I calculated the band gap and density of 14 crystals of space group R3m with r2SCAN. The program used was VASP 6.6.1. The results are collected in the table.

\begin{tabular}{lrr}
\hline
crystal & band gap (eV) & density (g/cm³) \\
\hline
Ge2SnPb5C2 & 0.000 & 8.549 \\
RbO3F & 2.676 & 2.684 \\
AlCuSe2 & 0.000 & 4.728 \\
SnPbSe2 & 0.694 & 6.750 \\
Zn2TeS & 0.784 & 5.030 \\
InAlSb2 & 0.843 & 4.957 \\
Al2Ga5Bi3As4 & 0.000 & 5.933 \\
GaInN2 & 0.521 & 6.531 \\
Y2Sc2InN5 & 0.980 & 5.794 \\
Bi7Sb & 0.000 & 9.114 \\
Cd2TeS & 0.454 & 5.287 \\
Ti3ZnCdO8 & 2.438 & 4.766 \\
RbSe3Cl & 1.104 & 3.499 \\
Ti2Al3PtRu4 & 0.000 & 9.288 \\
\hline
\end{tabular}

In most cases, a larger band gap goes with a lower density. One exception can be seen when SnPbSe2 is compared with AlCuSe2. SnPbSe2 has the larger band gap, 0.694 eV against 0.000 eV. But its density is higher, 6.750 g/cm³ against 4.728 g/cm³. The highest density in the table belongs to Ti2Al3PtRu4 (9.288 g/cm³). The lowest density belongs to RbO3F (2.684 g/cm³).